**Comparing crystals that contain arsenic by formation energy, mean nearest-neighbour distance and density**

This page gives calculated formation energy, mean nearest-neighbour distance and density for 11 crystals that contain arsenic. The calculations were done in CP2K at the PBE+D3(BJ) level. The mean atomic mass column is taken from the formula rather than from the calculations.

| crystal | structure | formation energy (eV/atom) | mean nearest-neighbour distance (Å) | mean atomic mass (u) | density (g/cm³) |
|---|---|---|---|---|---|
| Al2GaAs2P | Imm2 | -0.41 | 2.39 | 51 | 3.83 |
| Ga5As3P2 | Imm2 | -0.36 | 2.40 | 64 | 4.80 |
| Ga3InAs2P2 | Amm2 | -0.31 | 2.43 | 67 | 4.83 |
| Ga2In3As3P2 | Imm2 | -0.23 | 2.48 | 77 | 5.08 |
| AlGa3As2N2 | P3m1 | -0.21 | 2.10 | 52 | 5.18 |
| Ga3SbAs2 | I-4m2 | -0.20 | 2.51 | 80 | 5.33 |
| Ga6InSb4As3 | R3m | -0.13 | 2.57 | 89 | 5.40 |
| Ga2InB2As5 | I-4m2 | 0.07 | 2.29 | 65 | 5.42 |
| In5Sb4As | R3m | -0.07 | 2.78 | 114 | 5.54 |
| AgAsS2 | R-3m | -0.18 | 2.62 | 62 | 5.54 |
| LaAs2 | Cmce | -1.04 | 2.76 | 96 | 6.53 |

On the whole, the mean atomic mass and the mean nearest-neighbour distance go up together: a higher mean atomic mass tends to come with a larger mean nearest-neighbour distance. The trend breaks for Ga3InAs2P2 and AgAsS2. Ga3InAs2P2 has a mean atomic mass of 67 u and AgAsS2 one of 62 u, yet the mean nearest-neighbour distance is 2.43 Å for Ga3InAs2P2 and 2.62 Å for AgAsS2, so smaller for Ga3InAs2P2. In5Sb4As comes out with the largest mean nearest-neighbour distance, at 2.78 Å, while AlGa3As2N2 has the smallest mean nearest-neighbour distance, at 2.10 Å. A word of caution: some of these crystals exist only on paper, and calculations of this kind can't tell us which ones can be made.